The density, mean nearest-neighbour distance, formation energy and minimum optical phonon frequency of 12 crystals of four elements are shown below. They were computed with MACE 0.3.16 at the MACE-MPA-0 level.

```
crystal	density (g/cm³)	mean nearest-neighbour distance (Å)	formation energy (eV/atom)	min. optical phonon at Γ (cm⁻¹)
SrCaPI (Pmm2)	2.7	2.8889	-1.1975	50.47
Li2Nb2ZnO7 (I4/mmm)	4.2	2.0529	-2.2239	-165.61
Si3Ge3SnC (Cm)	4.6	2.1498	0.2034	72.42
NaYZr2O6 (Fm-3m)	4.6	2.2412	-3.0006	-306.32
GaInB2N4 (P2/m)	4.7	1.5563	-0.3710	92.18
SrZrAl2O6 (Imm2)	5.1	1.9753	-3.1743	-187.75
KHf2AlO6 (Fm-3m)	6.1	2.2347	-2.5289	-257.12
HfNbSi2O8 (P-4m2)	6.2	1.8709	-2.5739	-167.26
CaSn2PbO6 (R3m)	6.9	2.1195	-1.8953	-185.29
InCuSnO4 (Pmc2_1)	6.9	2.1195	-1.2751	-165.85
Au4SiPbSb4 (Amm2)	9.5	2.6693	0.0973	11.85
TaVMoC3 (P3m1)	9.8	2.1411	-0.3135	54.12
```

Crystals with a higher formation energy mostly have a higher minimum optical phonon frequency as well. Au4SiPbSb4 goes against this tendency when set beside GaInB2N4. Its formation energy is higher (0.0973 eV/atom against -0.3710 eV/atom). Its minimum optical phonon frequency is lower (11.85 cm⁻¹ against 92.18 cm⁻¹). The mean minimum optical phonon frequency is -205.03 cm⁻¹ for the 7 crystals that contain oxygen. It is 56.21 cm⁻¹ for the rest. The minimum optical phonon frequency ranges from -306.32 cm⁻¹ for NaYZr2O6 to 92.18 cm⁻¹ for GaInB2N4.

In the table, a negative phonon frequency stands for an imaginary frequency. An imaginary frequency means that the structure is not stable in this form.